Using PET-OMat-S in UPET 0.3.1, we calculated the Poisson's ratio, volume per atom and Debye temperature of 9 crystals that contain germanium, and the results are listed below.

| crystal | structure | Poisson's ratio | volume per atom (Å³) | elastic Debye temperature (K) |
|---|---|---|---|---|
| GePb6C | Cm | 0.378 | 30.832 | 102.25 |
| HfGe2Sn | P-4m2 | 0.440 | 29.716 | 112.76 |
| Ag2GePbS4 | C2/m | 0.374 | 20.331 | 207.83 |
| Hf8Al3Ge | P422 | 0.274 | 20.091 | 288.08 |
| Ta2SiGe | Pmc2_1 | 0.339 | 16.136 | 313.94 |
| Ni2SiGe | P2_1/m | 0.331 | 12.894 | 399.83 |
| Si8Ge3Sn | Cm | 0.226 | 22.285 | 441.24 |
| HfGeO4 | Cmmm | 0.279 | 11.262 | 548.92 |
| W2SiGeO8 | Cmm2 | 0.289 | 10.550 | 567.11 |

The table spans Poisson's ratio values from 0.226 for Si8Ge3Sn up to 0.440 for HfGe2Sn. In most cases, the crystals with a higher Debye temperature show a lower Poisson's ratio. Exceptions exist. Take Ni2SiGe: its Debye temperature, 399.83 K, is higher than that of Hf8Al3Ge, 288.08 K. Yet its Poisson's ratio, 0.331, is higher than that of Hf8Al3Ge, 0.274.